Crystals that contain phosphorus compared by formation energy, bulk modulus and mean nearest-neighbour distance

What follows is a table of formation energy, bulk modulus and mean nearest-neighbour distance for 14 crystals that contain phosphorus, all of it calculated with MACE-MPA-0 in MACE.

| crystal | structure | formation energy (eV/atom) | bulk modulus (GPa) | mean nearest-neighbour distance (Å) |
|---|---|---|---|---|
| In6Sb3As2P | Cm | -0.01 | 42 | 2.7783 |
| Cr2PdRuP4 | P-3m1 | -0.41 | 172 | 2.3274 |
| Al4Sb2AsP | Pm | -0.33 | 66 | 2.4773 |
| GaBSbP | P3m1 | 0.00 | 76 | 2.1807 |
| Al2AsPO8 | I-4 | -2.50 | 23 | 1.6435 |
| Al5As2P3 | R3m | -0.57 | 91 | 2.4036 |
| Pd16SbPI2 | I-4 | -0.13 | 110 | 2.5028 |
| Ga2In4AsP5 | Cm | -0.29 | 69 | 2.4672 |
| FeCo4W3P4 | Pm | -0.47 | 250 | 2.2531 |
| AlIn3Sb3P | Pmm2 | -0.15 | 47 | 2.6442 |
| GaAu5P | P4/mmm | 0.05 | 92 | 2.7154 |
| GaP | zinc blende | -0.43 | 80 | 2.3848 |
| Nb2AsP | Pmn2_1 | -0.82 | 194 | 2.5468 |
| GaInP2 | P3m1 | -0.29 | 68 | 2.4508 |

The bulk moduli range from 23 GPa for Al2AsPO8 up to 250 GPa for FeCo4W3P4. I looked for a link between the bulk modulus and the formation energy in these crystals and did not find a clear one. The 4 crystals that contain indium have a mean bulk modulus of 56 GPa, the others one of 115 GPa.